Here we turn to 15 crystals of space group P-6m2. Their density of states near the Fermi level and lattice parameter a, as listed in the table, come from calculations with r2SCAN+D3(BJ) performed in VASP 6.6.1.

```
crystal    DOS within 0.2 eV of the Fermi level (states/eV per atom)  a (Å)
ZnAl2GeO6                                                      0.070  3.121
ReWS4                                                          0.580  3.200
TaBiP2Cl2                                                      0.533  3.213
ReWTe2Se2                                                      0.488  3.370
ReMoTe2S2                                                      0.276  3.395
TaReTe2S2                                                      0.732  3.397
ZrReTe2S2                                                      0.903  3.413
NbReTe2S2                                                      0.934  3.417
NbPtSe2S2                                                      0.688  3.423
NbSnS4                                                         0.604  3.451
TiTaTe2S2                                                      0.686  3.454
TaAlSe4                                                        0.973  3.459
HfWTe2Se2                                                      0.262  3.541
Ga2PN                                                          0.025  3.619
ScIn2AsP2                                                      0.079  4.417
```

The highest density of states near the Fermi level in the table, 0.973 states/eV per atom, belongs to TaAlSe4, whereas Ga2PN has the lowest, 0.025 states/eV per atom. No clear relation between lattice parameter a and density of states near the Fermi level emerges from this table.

Not all of these crystals need exist outside of calculation. Results of this kind leave open whether they can be made.